I calculated the minimum direct gap and mean nearest-neighbour distance for 10 crystals of space group C2/m with PBEsol, using CP2K 2026.2, and list the results below. The mean atomic mass is not a calculated result but follows directly from the formula.

\begin{tabular}{lrrr}
\hline
crystal & mean atomic mass (u) & minimum direct gap (eV) & mean nearest-neighbour distance (Å) \\
\hline
BaW2Se6 & 109 & 0.467 & 2.55 \\
KHgTe & 122 & 0.481 & 3.06 \\
Hf3SiO8 & 58 & 2.805 & 1.91 \\
In2O3 & 56 & 0.679 & 2.10 \\
Al2O3 & 20 & 4.628 & 1.80 \\
Ge3Te2Se & 92 & 0.185 & 2.87 \\
Ga2O3 & 37 & 1.955 & 1.88 \\
HfSi3O8 & 33 & 3.408 & 1.81 \\
Sc2Ti2O7 & 27 & 3.832 & 1.87 \\
HfTi3O8 & 38 & 1.895 & 1.96 \\
\hline
\end{tabular}

Crystals with a larger mean nearest-neighbour distance mostly have a higher mean atomic mass as well. In2O3 goes against this. Its mean nearest-neighbour distance is larger than that of Hf3SiO8 (2.10 Å against 1.91 Å), yet its mean atomic mass is lower (56 u against 58 u). KHgTe has the largest mean nearest-neighbour distance in the table, at 3.06 Å, and Al2O3 the smallest, at 1.80 Å.